Crystals that contain germanium: calculated elastic constant C44, volume per atom and shear modulus

Calculated values of elastic constant C44, volume per atom and shear modulus are given below for 20 crystals that contain germanium. All were obtained with SevenNet-l3i5 in SevenNet. Calculations of this kind do not show whether all of these crystals can be made, and some of them exist only on paper.

| crystal | structure | C44 (GPa) | volume per atom (Å³) | shear modulus (GPa) |
|---|---|---|---|---|
| HfGeO3 | cubic perovskite | 42.86 | 13.67 | 67 |
| SiGeSn2 | R3m | 18.87 | 28.12 | 18 |
| HfGeO4 | I4_1/amd | 83.86 | 11.82 | 88 |
| Ge7C | P-43m | 23.44 | 21.00 | 20 |
| Co2NiIrGe2 | P-4m2 | 10.54 | 13.21 | 29 |
| NbGe2 | I4/mmm | 75.87 | 16.69 | 81 |
| GeSn2N4 | I-42d | 70.07 | 13.01 | 64 |
| TiPd4Ge | P-6m2 | 16.39 | 15.35 | 16 |
| Li8GeO6 | R-3 | 71.51 | 8.38 | 57 |
| ZrGe5N8 | R-3m | 109.48 | 10.96 | 114 |
| GeSb2O6 | R3 | 29.80 | 13.90 | 29 |
| NiIrGe | P4/nmm | 17.36 | 13.48 | 36 |
| MgHgGeSnO6 | R3 | 31.44 | 11.92 | 51 |
| PdIrGe | P-62m | 36.44 | 15.43 | 33 |
| Si3Ge5Sn2 | I-4m2 | 28.61 | 24.59 | 26 |
| Mn6GeSn | P4/mmm | 89.21 | 13.54 | 59 |
| CoPtSi2Ge2 | R-3m | 18.26 | 15.38 | 19 |
| CuPd2Ge | Heusler | 46.95 | 14.35 | 15 |
| GeSnPbC | P3m1 | 6.93 | 22.80 | 14 |
| Hf4AlGeC2 | P-6m2 | 69.98 | 16.49 | 63 |

The highest shear modulus in the table is found for ZrGe5N8 (114 GPa), the lowest for GeSnPbC (14 GPa). Crystals with a higher shear modulus tend to have a higher elastic constant C44 as well, though not without exceptions. One departure from this is found for NiIrGe compared with CuPd2Ge. The shear modulus is higher for NiIrGe (36 GPa against 15 GPa), but the elastic constant C44 is lower (17.36 GPa against 46.95 GPa). Averaged over the 3 crystals that contain hafnium, the shear modulus is 73 GPa. For the remaining crystals the average is 40 GPa.